**The change in volume per atom, distance to the site's neighbours and maximum gap near the Fermi level of point defects in crystals that contain nitrogen**

The table below gives the change in volume per atom, distance to the site's neighbours and maximum gap near the Fermi level of 11 point defects in crystals that contain nitrogen, calculated with r2SCAN in VASP.

| crystal | crystal structure | defect | change in volume (%) | mean distance to neighbours (Å) | max. gap near the Fermi level (eV) |
|---|---|---|---|---|---|
| InN | wurtzite | Ru-doped, cell of 48 atoms | -0.37 | 1.9700 | 0.33 |
| Sc4InN5 | I4/mmm | Cd-doped, cell of 50 atoms | 0.26 | 2.3702 | 0.41 |
| Sc3AlN4 | C2/m | 16.7% Ti | -2.95 | 2.1370 | 0.42 |
| YN | rock salt | Hf-doped, cell of 32 atoms | -1.86 | 2.3040 | 0.55 |
| Zr2SN2 | P6_3/mmc | 12.5% As | 0.78 | 3.0213 | 0.78 |
| InAlN2 | R-3m | 25% Sn | 2.07 | 2.3337 | 0.81 |
| Ge3N4 | Fd-3m | Au-doped, cell of 28 atoms | 2.46 | 2.1125 | 1.36 |
| Hf3N4 | I-43d | F-doped, cell of 28 atoms | 1.85 | 2.5506 | 1.57 |
| GaAlN2 | R-3m | 12.5% Ge | 1.27 | 2.1199 | 1.67 |
| AlN | wurtzite | 4.17% C | 0.74 | 1.9606 | 3.56 |
| Al5Ga3N8 | Pm | Sc-doped, cell of 32 atoms | 2.12 | 2.0690 | 3.75 |

There is a general tendency for a larger change in volume per atom to be accompanied by a larger maximum gap near the Fermi level. Compare InAlN2 with 25% Sn with AlN with 4.17% C: the change in volume per atom is 2.07 % for InAlN2 with 25% Sn and 0.74 % for AlN with 4.17% C, so larger for InAlN2 with 25% Sn, whereas the maximum gap near the Fermi level of InAlN2 with 25% Sn, 0.81 eV, is smaller than that of AlN with 4.17% C, 3.56 eV. The 5 crystals that contain aluminium have a mean maximum gap near the Fermi level of 2.04 eV, against 0.83 eV for the rest. At 3.75 eV, the maximum gap near the Fermi level of Sc-doped Al5Ga3N8 is the largest in the table. The maximum gap near the Fermi level of Ru-doped InN, at 0.33 eV, is the smallest.